Table of heat capacity at 300 K and maximum zone-centre phonon frequency without LO shift for crystals that contain silicon

The heat capacity at 300 K and maximum zone-centre phonon frequency without LO shift of 10 crystals that contain silicon were calculated with PBEsol. The program was VASP. The results are in the table.

| crystal | structure | isobaric heat capacity at 300 K (J/(K·mol of atoms)) | max. phonon at Γ, no LO shift (cm⁻¹) |
|---|---|---|---|
| Si7Sn | P3m1 | 20.8 | 482.98 |
| HfNi2Si2 | I4/mmm | 22.3 | 520.46 |
| SiGeO4 | I4_1md | 15.9 | 878.46 |
| TaSiAs | P4/nmm | 22.6 | 429.13 |
| Cu2HgSiSe4 | I-42m | 23.5 | 399.67 |
| LuPd2Si2 | I4/mmm | 23.5 | 486.36 |
| VRuSi | half-Heusler | 23.7 | 291.85 |
| ZrNiSi | Pnma | 22.7 | 401.82 |
| ZrSi | Pnma | 22.2 | 402.66 |
| HfFeSi | Pnma | 22.5 | 431.23 |

The maximum zone-centre phonon frequency without LO shift ranges from 291.85 cm⁻¹ for VRuSi to 878.46 cm⁻¹ for SiGeO4. The maximum zone-centre phonon frequency without LO shift and the heat capacity at 300 K mostly move in opposite ways. A crystal with a higher maximum zone-centre phonon frequency without LO shift usually has a lower heat capacity at 300 K. The trend has exceptions. One is LuPd2Si2. Its maximum zone-centre phonon frequency without LO shift is 486.36 cm⁻¹, above the 402.66 cm⁻¹ of ZrSi. But its heat capacity at 300 K, 23.5 J/(K·mol of atoms), is higher than the 22.2 J/(K·mol of atoms) of ZrSi.